**A table of crystals of three elements and their minimum direct gap, effective hole mass and effective electron mass**

The table lists 6 crystals of three elements. For each one it gives the minimum direct gap, effective hole mass and effective electron mass. All values were calculated with PBEsol in Quantum ESPRESSO. The crystal structures were relaxed beforehand with a different method, LDA.

| crystal | minimum direct gap (eV) | hole mass (mₑ) | electron mass (mₑ) |
|---|---|---|---|
| ScInN2 (R-3m) | 2.749 | 0.4 | 0.7 |
| Tl2TeCl6 (Fm-3m) | 2.448 | 7.0 | 0.4 |
| AlInO3 (R3c) | 2.635 | 2.7 | 0.3 |
| Mg3ZnSe4 (P3m1) | 1.955 | 0.4 | 0.2 |
| ScIn5N6 (P31m) | 0.721 | 0.4 | 0.1 |
| Al2SbAs (R3m) | 0.555 | 0.2 | 0.1 |

The minimum direct gap ranges from 0.555 eV for Al2SbAs up to 2.749 eV for ScInN2. There is a clear trend. A larger minimum direct gap tends to come with a larger effective electron mass. A few crystals may break it. AlInO3 and Tl2TeCl6 go against the trend. The minimum direct gap is 2.635 eV for AlInO3 and 2.448 eV for Tl2TeCl6. But the effective electron mass is 0.3 mₑ for AlInO3 and 0.4 mₑ for Tl2TeCl6, so it is smaller for AlInO3.